Table of density of states near the Fermi level and maximum atomic spin moment for point defects in crystals that contain tellurium

Calculated with LDA in VASP 6.6.1, the density of states near the Fermi level and maximum atomic spin moment of 6 point defects in crystals that contain tellurium are collected in the table below. PBE+D3(BJ) was used beforehand to relax the crystal structures.

```
crystal   crystal structure                       defect  DOS within 0.4 eV of the Fermi level (states/eV per atom)  max. spin moment of an atom (μB)
V2TeSeS2               P3m1                       25% In                                                       0.72                              0.58
VMoTeS3                P3m1   Cr-doped, cell of 24 atoms                                                       0.48                              0.07
HfTe2             CdI2 type    V-doped, cell of 27 atoms                                                       0.42                              0.00
VMoTe2S2               P3m1  V vacancy, cell of 23 atoms                                                       0.35                              0.00
VWTe2S2                P3m1                     12.5% Br                                                       0.51                              0.33
TiWTe2S2              P-6m2                       25% Cl                                                       0.50                              0.63
```

Density of states near the Fermi level and maximum atomic spin moment tend to rise together here: a larger maximum atomic spin moment mostly comes with a higher density of states near the Fermi level. Compared with V2TeSeS2 with 25% In, TiWTe2S2 with 25% Cl has the larger maximum atomic spin moment (0.63 μB against 0.58 μB), yet its density of states near the Fermi level, at 0.50 states/eV per atom against 0.72 states/eV per atom, is lower.